For 10 films with (100) faces that contain oxygen the table gives maximum atomic spin moment and density of states near the Fermi level. The numbers were calculated with PBE, run in VASP.

| crystal | crystal structure | film | max. spin moment of an atom (μB) | DOS within 0.2 eV of the Fermi level (states/eV per atom) |
|---|---|---|---|---|
| MgCu2O3(100) | Pmmn | 6.1 Å | 0.385 | 0.501 |
| Ru3W3S2O10(100) | – | 10 Å, S at the surface | 0.599 | 0.348 |
| Ti3Nb3S2O10(100) | – | 10 Å, S at the surface | 0.652 | 0.454 |
| Ti3Nb3Se2O10(100) | – | 10 Å, Se at the surface | 0.659 | 0.496 |
| TiVO4(100) | Pmn2_1 | 5.8 Å | 1.079 | 0.237 |
| VO2(100) | rutile | 6.9 Å | 1.485 | 0.410 |
| NbVO4(100) | Imm2 | 6.0 Å | 1.599 | 0.324 |
| VTeO(100) | Cmmm | 12.8 Å | 1.938 | 0.590 |
| TaVO4(100) | Cmmm | 13.2 Å | 1.944 | 0.425 |
| VMnO4(100) | Cmmm | 12.7 Å | 3.111 | 0.344 |

The density of states near the Fermi level spans from TiVO4(100), at 0.237 states/eV per atom, to VTeO(100), at 0.590 states/eV per atom. Plot maximum atomic spin moment against density of states near the Fermi level for this set and you get a scatter without an obvious trend. With density of states near the Fermi level values of 0.348 states/eV per atom and 0.344 states/eV per atom, Ru3W3S2O10(100) and VMnO4(100) are close. Their maximum atomic spin moments, 0.599 μB and 3.111 μB, are far apart.